## Computed mean nearest-neighbour distance, formation energy and minimum direct gap of crystals that contain scandium

For 7 crystals that contain scandium, the table gives the mean nearest-neighbour distance, formation energy and minimum direct gap calculated with rSCAN in VASP 6.6.1.

| crystal | structure | mean nearest-neighbour distance (Å) | formation energy (eV/atom) | minimum direct gap (eV) |
|---|---|---|---|---|
| YScTa2O8 | P2 | 1.966 | −3.5532 | 4.70 |
| Ba2ScNbO6 | P4/mmm | 2.182 | −3.3548 | 0.93 |
| Sr2ScNbO6 | P4/mmm | 2.144 | −3.3328 | 1.16 |
| Ca2ScNbO6 | P4/mmm | 2.116 | −3.2265 | 1.67 |
| BaSc2ZrO6 | P4/mmm | 2.143 | −3.2188 | 1.66 |
| YSc3In2N6 | Amm2 | 2.250 | −1.3667 | 1.28 |
| ScInN2 | P-4m2 | 2.120 | −0.9944 | 2.30 |

Crystals with a larger mean nearest-neighbour distance mostly have a smaller minimum direct gap. Compared with Ba2ScNbO6, YSc3In2N6 has the larger mean nearest-neighbour distance (2.250 Å against 2.182 Å), yet its minimum direct gap, at 1.28 eV against 0.93 eV, is larger.

The largest mean nearest-neighbour distance in the table belongs to YSc3In2N6 (2.250 Å), the smallest to YScTa2O8 (1.966 Å). The series Ca2ScNbO6 2.116 Å, Sr2ScNbO6 2.144 Å, Ba2ScNbO6 2.182 Å changes one element down a group, and each step raises the mean nearest-neighbour distance.